## Calculated band gaps for crystals that contain lithium

Below you'll find band gaps for 10 crystals that contain lithium. These are calculated values. I used VASP with PBEsol+D3(BJ). Before these runs, the structures were relaxed with a different method, PBEsol. The mean atomic mass only depends on the formula. It isn't one of the calculated values.

```
crystal	band gap (eV)	mean atomic mass (u)
Na2Li2TeSe (R3m)	2.1	44.41
LiGaSe2 (P-4m2)	1.2	58.65
NaLiCu2Se2 (Immm)	0.8	52.49
LiGaSe2 (R3m)	0.0	58.65
LiGaSe2 (Ima2)	0.2	58.65
LiZnSb (P4/nmm)	0.0	64.69
LiGaS2 (P2_1)	2.4	35.20
Li2SeC2SN2 (Pm)	4.0	22.12
LiTeH (Pmc2_1)	1.9	45.18
LiCdAg2 (Heusler)	0.0	83.77
```

Crystals with a larger band gap mostly have a lower mean atomic mass. It's a tendency, not a rule. NaLiCu2Se2 and LiGaSe2 (P-4m2) are a counterexample. With 1.2 eV against 0.8 eV, LiGaSe2 (P-4m2) has the larger band gap. But its mean atomic mass is higher: 58.65 u, against 52.49 u for NaLiCu2Se2.